Using SevenNet-l3i5 in SevenNet 0.13.0, we calculated the elastic constant C44 and maximum zone-centre phonon frequency without LO shift of 11 crystals that contain lead, and the results are collected in the table below.

```
crystal                    C44 (GPa)  max. phonon at Γ, no LO shift (cm⁻¹)
Fe3SnPb (R-3m)                  23.4                                 238.1
Si3Pb3N8 (R3)                   40.0                                 883.2
GePb2S3 (P-3m1)                 44.6                                 244.7
ZnPbSe2 (R-3m)                  16.1                                 148.3
HfPbO2F2 (R3m)                  44.9                                 613.5
CdFeCoPb (P4mm)                 19.1                                 173.4
NbPbO3 (cubic perovskite)       43.5                                 470.9
TaRuPb2O6 (Fm-3m)               51.9                                 823.7
LaRu3Pb2 (P6/mmm)               34.5                                 204.7
CdPbP2 (P-4m2)                  25.2                                 270.1
ZrSnPb2O6 (R3m)                 34.9                                 733.8
```

On the whole, crystals with a higher maximum zone-centre phonon frequency without LO shift also have a higher elastic constant C44, though the rule is not strict. The comparison of Si3Pb3N8 with HfPbO2F2 goes against the trend. With 883.2 cm⁻¹ to 613.5 cm⁻¹, Si3Pb3N8 has the higher maximum zone-centre phonon frequency without LO shift, but with 40.0 GPa to 44.9 GPa, its elastic constant C44 is the lower of the two.